Computed values of formation energy, density and volume per atom for crystals of space group Cm

In the following table I have gathered the formation energy, density and volume per atom of 11 crystals of space group Cm, which were obtained from RPBE calculations carried out in SIESTA 5.4.2.

```
crystal,formation energy (eV/atom),density (g/cm³),volume per atom (Å³)
Mg3ZnCd2O6,-1.8130,4.4,14.3
SiGe2Sn,0.0639,4.5,26.9
AlGa5Sb5P,-0.1963,4.7,29.8
AlGa5Sb5N,-0.0312,5.0,27.9
MgZn3Cd2O6,-1.4454,5.3,14.3
Zn2CdO3,-1.2604,5.7,14.2
Cd2Hg2Te3Se,-0.4094,6.2,36.6
Lu2HfSiO7,-3.2139,6.8,14.8
Pd6BiSb3Se4,-0.3435,8.1,22.5
Ta3Al3C5,-0.1499,8.9,11.6
Ta3Si3C5,0.1100,9.5,10.9
```

In this table, the formation energy and the density do not seem to be related in any clear way. The formation energy ranges from -3.2139 eV/atom for Lu2HfSiO7, which has the lowest formation energy, up to 0.1100 eV/atom for Ta3Si3C5, which has the highest formation energy.